## Point defects in crystals that contain palladium: density of states near the Fermi level and change in volume per atom

For 7 point defects in crystals that contain palladium we computed the density of states near the Fermi level and change in volume per atom with optB88-vdW in CP2K, and the results are collected in the table.

```
crystal    crystal structure                                           defect  DOS within 0.4 eV of the Fermi level (states/eV per atom)  change in volume (%)
PdTeSe                  P3m1                        S-doped, cell of 27 atoms                                                       0.46                -0.709
PdAs2                   Pa-3                       Pt-doped, cell of 24 atoms                                                       0.28                -0.133
Pd                       fcc                       As-doped, cell of 27 atoms                                                       1.62                 0.186
LaPd2Si2              I4/mmm  25% Al, +1.5% biaxial strain in the (001) plane                                                       0.58                 1.117
In3Pd2                 P-3m1                                         11.1% Pb                                                       0.31                 3.233
Pd4Pt2Si3               Amm2                                         16.7% Sb                                                       0.24                 5.652
Ti3PdSi4                  Pm                                         12.5% Bi                                                       0.60                 7.875
```

In the density of states near the Fermi level column the two ends are As-doped Pd and Pd4Pt2Si3 with 16.7% Sb: As-doped Pd has the highest density of states near the Fermi level with 1.62 states/eV per atom, and Pd4Pt2Si3 with 16.7% Sb the lowest density of states near the Fermi level with 0.24 states/eV per atom. Knowing the density of states near the Fermi level of a crystal in this table tells you little about its change in volume per atom.